**Fermi velocity, c-axis Drude plasma energy, density and product of resistivity and mean free path of crystals of space group P3m1 that contain silicon**

Each row of the table is one of 10 crystals of space group P3m1 that contain silicon, and the columns give the Fermi velocity, c-axis Drude plasma energy, density and product of resistivity and mean free path. All values come from calculations with PBEsol, run in the unnamed code.

\begin{tabular}{lrrrr}
\hline
crystal & mean Fermi velocity (×10⁵ m/s) & c-axis Drude plasma energy (eV) & density (g/cm³) & resistivity × mean free path (×10⁻¹⁶ Ω m²) \\
\hline
WMoSiC & 4.5 & 4.7 & 10.76 & 15.4 \\
WMoSiB & 3.6 & 5.3 & 10.34 & 9.1 \\
TiWSi & 2.2 & 2.4 & 9.21 & 29.2 \\
TiTaSi & 3.2 & 1.9 & 8.78 & 11.0 \\
NbMoSi & 5.5 & 5.8 & 7.44 & 8.2 \\
NbMoSiC & 2.7 & 3.8 & 7.34 & 11.8 \\
ZrNbSi & 4.4 & 3.5 & 6.23 & 12.4 \\
NbVSi & 4.2 & 5.0 & 6.13 & 10.2 \\
TiMoSi & 3.1 & 3.9 & 6.13 & 14.5 \\
TiNbSi & 3.8 & 4.5 & 5.58 & 10.4 \\
\hline
\end{tabular}

The density ranges from 5.58 g/cm³ for TiNbSi to 10.76 g/cm³ for WMoSiC. In this table, the product of resistivity and mean free path and the density show no clear relation to each other. The mean density is 10.10 g/cm³ for the 3 crystals that contain tungsten and 6.80 g/cm³ for all the others.